**Band gaps for crystals of two elements**

For 6 crystals of two elements, the table shows band gaps. These are results of vdW-DF3-opt1 calculations run in Quantum ESPRESSO. Before these calculations, each structure was relaxed using PBEsol. The mean atomic mass comes from the formula, not from the calculations.

```
crystal  structure  band gap (eV)  mean atomic mass (u)
PbCl2         Pnma          3.733                    93
PbBr2         Pnma          3.032                   122
PbI2          Pnma          2.151                   154
InBi        P4/nmm          0.000                   162
Sn4S5         I4/m          0.000                    71
BaB6         Pm-3m          0.000                    29
```

The band gap and the mean atomic mass appear unrelated across this table. Along PbCl2 3.733 eV, PbBr2 3.032 eV, PbI2 2.151 eV only one element changes, moving down its group. Each step lowers the band gap.